## Calculated volume per atom and density for crystals with the fcc structure

Here are 10 crystals with the fcc structure with their volume per atom and density. The values come from LDA calculations run in ABINIT.

| crystal | volume per atom (Å³) | density (g/cm³) |
|---|---|---|
| Ir | 13.8 | 23.15 |
| Pd | 14.1 | 12.52 |
| Pt | 14.7 | 22.02 |
| W | 15.7 | 19.51 |
| Al | 15.8 | 2.84 |
| Ag | 16.1 | 11.12 |
| Nb | 17.7 | 8.72 |
| Sb | 26.0 | 7.77 |
| Pb | 29.4 | 11.71 |
| Ca | 37.9 | 1.75 |

The volume per atom runs from 13.8 Å³ for Ir up to 37.9 Å³ for Ca. On the whole, density goes down as volume per atom goes up: where the volume per atom is larger, the density tends to be lower. This does not hold for Pb and Al, though: the volume per atom of Pb is larger (29.4 Å³ compared with 15.8 Å³), yet its density is higher than that of Al (11.71 g/cm³ compared with 2.84 g/cm³). Pb comes out denser than Al despite its larger volume per atom. This follows from the mean atomic mass: 207 u for Pb, 27 u for Al. With density equal to mass over volume per atom, the heavier atoms win. W and Al have nearly the same volume per atom (15.7 Å³ and 15.8 Å³) but clearly different values of density: 19.51 g/cm³ and 2.84 g/cm³.